The band gaps of 17 crystals that contain zirconium are given below. These values come from calculations with HSE06@PBE in GPAW. All crystal structures had been optimized with PBEsol before the calculations. The calculations do not produce the mean atomic mass. That value is fixed by the composition of each crystal.

| crystal | structure | mean atomic mass (u) | band gap (eV) |
|---|---|---|---|
| Zr3N4 | Fd-3m | 47 | 1.8 |
| Zr5HfN8 | R-3m | 53 | 1.8 |
| Zr2SiGeO8 | Cmmm | 34 | 3.2 |
| Cs2ZrI3Cl3 | R3m | 94 | 3.3 |
| ZrSiGeN4 | I2_12_12_1 | 35 | 4.0 |
| Ba2SrZr2Nb2O12 | R-3m | 49 | 4.1 |
| ZrSn3O8 | P2 | 48 | 4.1 |
| ZrSiGe2O8 | C2/m | 33 | 4.1 |
| BaNaZrNbO6 | F-43m | 44 | 4.3 |
| CaZrHfPbO6 | I-4 | 61 | 4.7 |
| ZrSi5N8 | I-4 | 25 | 4.7 |
| BaCaZr2O6 | Pm | 46 | 5.1 |
| BaSrZr2O6 | R3m | 50 | 5.2 |
| CaLa2ZrO6 | P2_1/c | 51 | 5.2 |
| Sr2ZrHfO6 | Cm | 54 | 5.5 |
| ZrGeO4 | I4_1/a | 38 | 5.9 |
| ZrHfSiGeO8 | I-4 | 42 | 6.4 |

Now we compare the mean atomic mass with the band gap. In this table, no clear relation between them can be seen. For Zr5HfN8 and Sr2ZrHfO6, the mean atomic mass is almost the same, at 53 u and 54 u. The band gap is clearly different. It is 1.8 eV for Zr5HfN8 and 5.5 eV for Sr2ZrHfO6. Consider only the 12 crystals that contain oxygen. Their mean band gap comes to 4.8 eV. The remaining crystals give a mean of 3.1 eV.

These results do not show which crystals can actually be made. Some of the crystals are known only from calculations.